Below are degree of spin polarisation near the Fermi level and mean nearest-neighbour distance for 13 crystals that contain cerium, as obtained from calculations with PBE in VASP.

```
crystal,structure,degree of spin polarisation (%),mean nearest-neighbour distance (Å)
CeCo2SiGe,I4mm,7.38,2.46
CeLuSn6,P4/mmm,38.06,3.30
CeIn5Rh,P4/mmm,48.40,2.93
CeB2C2,P4/mbm,58.82,1.78
CeZnCu,Imm2,59.13,2.76
LiCe2ZnIn2,P-6m2,64.53,2.89
CeTiSO2,P4/mmm,71.96,2.23
Ce2CoO4,I4/mmm,79.50,2.09
Ce2BiO2,I4/mmm,85.33,2.58
NaCeO2,I4_1/amd,97.54,2.42
Ce2SO2,P-3m1,97.86,2.49
LaCeH6,R-3m,99.14,2.36
Ce2Br3Cl3,Pm,100.00,2.96
```

No clear relation between mean nearest-neighbour distance and degree of spin polarisation near the Fermi level is seen in this table. CeIn5Rh and Ce2Br3Cl3 have nearly the same mean nearest-neighbour distance (2.93 Å and 2.96 Å) but clearly different degrees of spin polarisation near the Fermi level (48.40 % and 100.00 %).